**Computed density and volume per atom for a set of crystals of space group R-3m**

The following table lists 8 crystals of space group R-3m together with their density and volume per atom, values that were obtained from rev-vdW-DF2 calculations carried out in VASP. Whereas the other quantities were calculated, the mean atomic mass is obtained directly from the formula of each crystal.

| crystal | density (g/cm³) | mean atomic mass (u) | volume per atom (Å³) |
|---|---|---|---|
| GePb | 8.4 | 140 | 27.5 |
| As2Te2Se | 6.1 | 97 | 26.6 |
| Sb2Se3 | 5.9 | 96 | 27.0 |
| HfS2 | 6.0 | 81 | 22.5 |
| AlGaAu6H12 | 7.7 | 65 | 14.0 |
| CuS2 | 4.4 | 43 | 16.1 |
| P | 3.2 | 31 | 16.1 |
| Al4P3 | 2.8 | 29 | 17.0 |

The largest volume per atom in the table is found for GePb, namely 27.5 Å³, and the smallest for AlGaAu6H12, namely 14.0 Å³. The mean atomic mass and the volume per atom broadly move together in this set, so that crystals with a higher mean atomic mass mostly show a larger volume per atom as well. An exception can be seen in AlGaAu6H12 compared with Al4P3, since AlGaAu6H12 has a higher mean atomic mass (65 u as opposed to 29 u) but a smaller volume per atom (14.0 Å³ as opposed to 17.0 Å³).